Table of density and volume per atom for crystals of space group C2/m

The density and volume per atom given here for 6 crystals of space group C2/m are results of PBE calculations carried out with the unnamed code. The mean atomic mass column follows directly from the formula, not from the calculations.

```
crystal   density (g/cm³)  mean atomic mass (u)  volume per atom (Å³)
Mo2H                 9.44                 64.30                 11.31
WSe2                 7.79                113.93                 24.28
Bi2Se3               6.95                130.97                 31.29
Ga                   6.04                 69.72                 19.16
Sc2GeTe4             5.28                 96.13                 30.23
Be3B2                2.10                  9.73                  7.70
```

Where the mean atomic mass is higher, the volume per atom is usually larger too. WSe2 does not follow this tendency. Compared with Sc2GeTe4, it has the higher mean atomic mass (113.93 u against 96.13 u), but the smaller volume per atom (24.28 Å³ against 30.23 Å³). Among the crystals listed, the volume per atom is largest for Bi2Se3 at 31.29 Å³ and smallest for Be3B2 at 7.70 Å³.

Volumes from PBE are usually slightly larger than measured ones, and densities are correspondingly slightly too low.